**Density and shear modulus across a set of crystals of space group P-42_1m**

This update covers 16 crystals of space group P-42_1m, with the density and shear modulus of each calculated with MACE-MPA-0 in MACE.

\begin{tabular}{lrr}
\hline
crystal & density (g/cm³) & shear modulus (GPa) \\
\hline
IrRuO4 & 9.0 & 82.46 \\
RuPbO4 & 7.9 & 30.31 \\
HfGeO4 & 7.8 & 99.79 \\
TaNbO4 & 7.7 & 73.53 \\
MgBi2O6 & 7.2 & 45.09 \\
TaVO4 & 7.1 & 90.14 \\
TiTaO4 & 7.1 & 76.89 \\
Lu2Si3N4O3 & 6.4 & 85.02 \\
VSnO4 & 5.7 & 87.19 \\
MgSb2O6 & 5.6 & 74.89 \\
SiGeO4 & 5.1 & 166.22 \\
NbVO4 & 4.9 & 80.15 \\
TiNbO4 & 4.9 & 73.95 \\
MgAs2O6 & 4.8 & 81.69 \\
TiVO4 & 4.3 & 86.08 \\
Mg2Zn2TeSe2S & 4.0 & 20.55 \\
\hline
\end{tabular}

The density ranges from 4.0 g/cm³ for Mg2Zn2TeSe2S up to 9.0 g/cm³ for IrRuO4. We see no clear relation between the shear modulus and the density in this table. Here is the density along one group: TiVO4 4.3 g/cm³, TiNbO4 4.9 g/cm³, TiTaO4 7.1 g/cm³. It increases at every step.